Here we collect calculated values of the band gap and Debye temperature for 15 crystals that contain strontium. Every value comes from PBEsol calculations run in the unnamed code.

```
crystal,structure,band gap (eV),elastic Debye temperature (K)
Sr5Br8Cl2,P4/n,4.5,198
Sr2ZnBiP,P2_1/m,0.2,203
SrPt2Si,P6_222,0.0,235
SrCaSb,I4/mmm,0.0,254
Sr2Au2AsP,P-6m2,0.0,257
BaSrCa2Sb2O,I4mm,0.5,270
SrCuPdGe2,I-4m2,0.0,281
Sr3SeS2,P-3m1,2.1,309
Sr6Li2SbAsO12,R-3,3.2,449
SrHf2PbO6,P4/mmm,3.2,450
Sr3P2O8,R-3m,5.6,458
Sr2MnInO5F,Pmmm,0.0,501
SrTi2PbO6,P4/mmm,1.9,578
SrB2C2,I4/mcm,0.3,732
SrZrAl2O6,P4/mmm,1.7,779
```

Of the crystals listed, SrZrAl2O6 has the highest Debye temperature (779 K) and Sr5Br8Cl2 the lowest (198 K). We find no clear pattern linking the band gap to the Debye temperature in this set. Although SrHf2PbO6 and Sr3P2O8 are almost matched in Debye temperature (450 K versus 458 K), they are well apart in band gap (3.2 eV versus 5.6 eV).